This memo covers 21 crystals that contain silicon. Their density and Poisson's ratio come from SevenNet-0 calculations run in SevenNet and are given in the table that follows.

| crystal | structure | density (g/cm³) | Poisson's ratio |
|---|---|---|---|
| Si3CO8 | C2 | 2.505 | -0.019 |
| Si2GeO6 | Cm | 4.585 | 0.262 |
| Zn2SiGeN4 | Pc | 5.359 | 0.279 |
| Mg3Si2Ge2SnN8 | P1 | 4.285 | 0.286 |
| NbSi5C6 | P3m1 | 3.815 | 0.290 |
| NdSiO | R-3m | 5.475 | 0.299 |
| SiPbB2O6 | R-3 | 5.462 | 0.311 |
| ScInSi2O7 | C2/c | 4.081 | 0.319 |
| SiGe | zinc blende | 3.816 | 0.320 |
| Si3SnC4 | R3m | 4.147 | 0.329 |
| HfTiNb2Si8 | P2 | 5.839 | 0.330 |
| CdSi2PbO7 | C2 | 5.636 | 0.333 |
| MoSiO4 | Cmmm | 5.305 | 0.345 |
| Si2Sn3 | Cm | 4.689 | 0.355 |
| Mn5CoSi6 | Immm | 5.079 | 0.363 |
| LiIr2Si | Heusler | 14.132 | 0.369 |
| HfWSi2 | Pmc2_1 | 11.073 | 0.380 |
| Co3Ni5Si3Ge5 | Pm | 7.407 | 0.385 |
| Si2Sn2Pb | R3m | 5.414 | 0.387 |
| Ta2V2Si4AsP3 | I4mm | 7.062 | 0.392 |
| VWSiN | Pmm2 | 9.168 | 0.417 |

The density spans a range from 2.505 g/cm³ for Si3CO8 up to 14.132 g/cm³ for LiIr2Si. Sorting by density and by Poisson's ratio gives broadly similar orders, since crystals with a higher density tend to have a higher Poisson's ratio. Zn2SiGeN4 and SiGe go against this tendency. The density of Zn2SiGeN4 (5.359 g/cm³) is higher than that of SiGe (3.816 g/cm³), yet its Poisson's ratio (0.279) is lower than the Poisson's ratio of SiGe (0.320). The mean density is 3.489 g/cm³ among the 3 crystals that contain carbon and 6.326 g/cm³ among those that do not. Whether all of these crystals can be made is not something these calculations show, and a few exist only on paper.